## Net spin moment per atom and volume per atom computed for crystals of two elements

The following table gives calculated values of net spin moment per atom and volume per atom for 13 crystals of two elements. All calculations used LDA and were run in Quantum ESPRESSO.

| crystal | structure | net moment per atom (μB) | volume per atom (Å³) |
|---|---|---|---|
| Cr2As | P4/nmm | 0.00 | 12.339 |
| GaFe | CsCl type | 0.30 | 11.225 |
| FePb | P6/mmm | 1.01 | 18.240 |
| MnGa | P4/mmm | 1.14 | 12.240 |
| MnBi | NiAs type | 1.61 | 20.743 |
| FeO | rock salt | 1.98 | 9.211 |
| NiPd | WC type | 0.53 | 12.417 |
| VN | zinc blende | 0.00 | 10.292 |
| Fe7Pd | Im-3m | 2.18 | 11.285 |
| CoO | rock salt | 1.19 | 8.543 |
| Co2Pd | CdI2 type | 1.24 | 11.692 |
| Cr2O3 | R-3c | 0.00 | 8.898 |
| MnGe | P2_13 | 0.49 | 12.102 |

Knowing the volume per atom of a crystal in this table says little about its net spin moment per atom. The volume per atom hardly separates GaFe (11.225 Å³) from Fe7Pd (11.285 Å³). The net spin moment per atom does: 0.30 μB against 2.18 μB. The 4 crystals that contain iron have a mean net spin moment per atom of 1.37 μB. The others have a mean of 0.69 μB.